**Worked example on films that contain gallium: ionisation energy and minimum direct gap**

The values in the table were not taken from experiment but calculated with revPBE in SIESTA: they gave the ionisation energy and minimum direct gap of 8 films that contain gallium. All crystal structures had been relaxed beforehand with PBE.

```
crystal,crystal structure,film,ionisation energy (eV),minimum direct gap (eV)
Ga2O3(0001),R-3c,9.1 Å,6.70,2.766
Al2Ga3P5(11-20),R3m,3.9 Å,5.56,2.230
Al4GaAs2P3(100),Imm2,4.0 Å,5.62,2.205
GaN(10-10),wurtzite,8.4 Å,5.40,1.718
Ga2SbAs(11-20),R3m,8.5 Å,4.55,1.014
Ga5Sb4As(100),I-4m2,4.3 Å,4.62,0.854
AlGaIn2Sb4(11-20),R3m,11.4 Å,4.41,0.691
Al2GaAs3(100),I-4m2,6.1 Å,5.06,0.671
```

Reading down the column, we found the highest ionisation energy for Ga2O3(0001) (6.70 eV) and the lowest ionisation energy for AlGaIn2Sb4(11-20) (4.41 eV). The table showed a tendency for the ionisation energy to be higher in crystals whose minimum direct gap was larger. One exception was Ga2SbAs(11-20). Its minimum direct gap of 1.014 eV was larger than the 0.671 eV of Al2GaAs3(100), but its ionisation energy of 4.55 eV was lower than the 5.06 eV of Al2GaAs3(100). We split the table into the 3 crystals that contain antimony and the others. The mean ionisation energy was 4.53 eV for the first group and 5.67 eV for the second.